Band gap and effective hole mass across crystals that contain cerium

We ran PBE calculations in CP2K 2026.2 on 6 crystals that contain cerium, and what you see in the table are the resulting band gap and effective hole mass. Unlike the other values, the mean atomic mass doesn't come from a calculation. The formula fixes it.

| crystal | mean atomic mass (u) | band gap (eV) | hole mass (mₑ) |
|---|---|---|---|
| CeSc2PbO6 (R32) | 53 | 0.6 | 2.96 |
| CeIn2PbO6 (R32) | 67 | 0.4 | 2.35 |
| CeSO (half-Heusler) | 63 | 0.3 | 1.28 |
| CeGa2PbO6 (R32) | 58 | 0.3 | 2.30 |
| Ce3ZrO8 (Pm-3m) | 53 | 1.9 | 2.48 |
| CeO2 (fluorite) | 57 | 1.9 | 1.52 |

If you sort by band gap, the mean atomic mass mostly goes down, so a larger band gap tends to come with a lower mean atomic mass. Not every crystal fits, though. CeIn2PbO6 has a band gap of 0.4 eV against 0.3 eV for CeGa2PbO6, but its mean atomic mass, at 67 u, is higher than the 58 u of CeGa2PbO6. The 3 crystals that contain lead have a mean band gap of 0.4 eV, and the rest have one of 1.4 eV.